## Crystals that contain iridium, calculated Young's modulus and elastic constant C11

Below are Young's modulus and elastic constant C11 of 13 crystals that contain iridium. We calculated them with MACE 0.3.16 at the MACE-MPA-0 level.

```
crystal	structure	Young's modulus (GPa)	C11 (GPa)
ThCdIr	P-62m	80.23	142.1
TaIrWMo	F-43m	116.79	290.9
TaIr6SiGe	P-6	121.76	357.4
Ni3IrSi8	P4/mmm	126.20	226.4
PtIrW6	P4/mmm	187.24	349.6
GaIr3Ge2	P6/mmm	192.22	315.4
CoIrGe	P6_3/mmc	204.89	378.2
Pt4Ir	I4/m	210.27	359.1
Ta3Ir	Pm-3n	264.83	490.0
Co3IrSi4	R3	300.16	396.8
ScTiIr6B	F-43m	349.31	455.4
ScVIr6B	F-43m	357.28	479.6
PtIr3	Cu3Au type	449.02	565.5
```

Where the elastic constant C11 is higher, the Young's modulus is usually higher too. An example against the trend: TaIr6SiGe has an elastic constant C11 of 357.4 GPa, GaIr3Ge2 one of 315.4 GPa. The Young's modulus of TaIr6SiGe is 121.76 GPa, which is lower than 192.22 GPa for GaIr3Ge2. Another exception is Ta3Ir compared with ScTiIr6B. The higher elastic constant C11 belongs to Ta3Ir, with 490.0 GPa versus 455.4 GPa for ScTiIr6B. The Young's modulus of Ta3Ir is still lower, at 264.83 GPa versus 349.31 GPa for ScTiIr6B.